Computed values: elastic constant C44 and maximum zone-centre phonon frequency without LO shift of crystals of space group P6_3mc

Below are 11 crystals of space group P6_3mc. For each, the elastic constant C44 and maximum zone-centre phonon frequency without LO shift were calculated. The calculations used PET-OMAD-S in UPET.

| crystal | C44 (GPa) | max. phonon at Γ, no LO shift (cm⁻¹) |
|---|---|---|
| VSiC2 | 71.0 | 757.6 |
| Mg2Pd3O8 | 42.6 | 661.6 |
| ZnHgS2 | 20.9 | 327.3 |
| KSnP | 16.7 | 302.3 |
| KSnAs | 16.1 | 209.3 |
| MgZnSe2 | 14.7 | 325.6 |
| Li6ZnS4 | 14.5 | 456.9 |
| KSnSb | 13.8 | 169.2 |
| NaSnAs | 12.3 | 217.7 |
| KSnBi | 12.2 | 145.5 |
| NaHgP | 6.0 | 236.7 |

The elastic constant C44 is highest for VSiC2 and lowest for NaHgP. The values are 71.0 GPa and 6.0 GPa. Where the elastic constant C44 is higher, the maximum zone-centre phonon frequency without LO shift is mostly higher too. KSnP and Li6ZnS4 break the tendency. With 16.7 GPa, the elastic constant C44 of KSnP is higher than the 14.5 GPa of Li6ZnS4. Its maximum zone-centre phonon frequency without LO shift, 302.3 cm⁻¹, is lower than the 456.9 cm⁻¹ of Li6ZnS4.